Using VASP 6.6.1 with MS2, we calculated the band gaps of 6 crystals of space group Cmc2_1. The table summarises these values. The crystal structures used here had been relaxed beforehand with r2SCAN. The mean atomic mass follows from the formula and does not depend on the calculations.

\begin{tabular}{lrr}
\hline
crystal & mean atomic mass (u) & band gap (eV) \\
\hline
NbBiO4 & 60.98 & 2.546 \\
WP2 & 81.93 & 0.000 \\
Mg2PbSe2S & 74.30 & 2.341 \\
Mg2CdSe2S & 58.50 & 2.690 \\
Mg2ZnSe2S & 50.67 & 3.086 \\
Mg2HgSe2S & 73.20 & 2.001 \\
\hline
\end{tabular}

Crystals with a higher mean atomic mass mostly have a smaller band gap, although this is a tendency rather than a strict rule. Not every pair follows this. Although Mg2PbSe2S has a higher mean atomic mass than Mg2HgSe2S (74.30 u against 73.20 u), its band gap is larger (2.341 eV against 2.001 eV). The largest band gap in the table belongs to Mg2ZnSe2S (3.086 eV). The smallest band gap belongs to WP2 (0.000 eV).